The table below summarises the elastic constant C12 and shear modulus of 9 crystals that contain lithium. All values were obtained from PET-MAD-S 1.6 calculations performed in UPET.

| crystal | C12 (GPa) | shear modulus (GPa) |
|---|---|---|
| LiNiIO6 (P312) | 86 | 39 |
| Na2Li3F5 (I4/mmm) | 39 | 32 |
| Li2ZnSiS4 (I-4) | 31 | 23 |
| LiAg2Sn (Heusler) | 59 | 22 |
| Li2CdSiS4 (I-42m) | 45 | 20 |
| Li4AgBr5 (I4/mmm) | 23 | 16 |
| KLiPbN2 (P-4m2) | 32 | 16 |
| Li3Zn (Fm-3m) | 22 | 7 |
| LiPbP (P4_2/mmc) | 23 | 6 |

In broad terms, the shear modulus tends to be higher where the elastic constant C12 is higher. LiAg2Sn and Na2Li3F5 run counter to this tendency. The elastic constant C12 of LiAg2Sn (59 GPa) exceeds that of Na2Li3F5 (39 GPa), whereas the shear modulus of LiAg2Sn (22 GPa) is lower than that of Na2Li3F5 (32 GPa). The highest elastic constant C12 in the table belongs to LiNiIO6 (86 GPa), and the lowest to Li3Zn (22 GPa).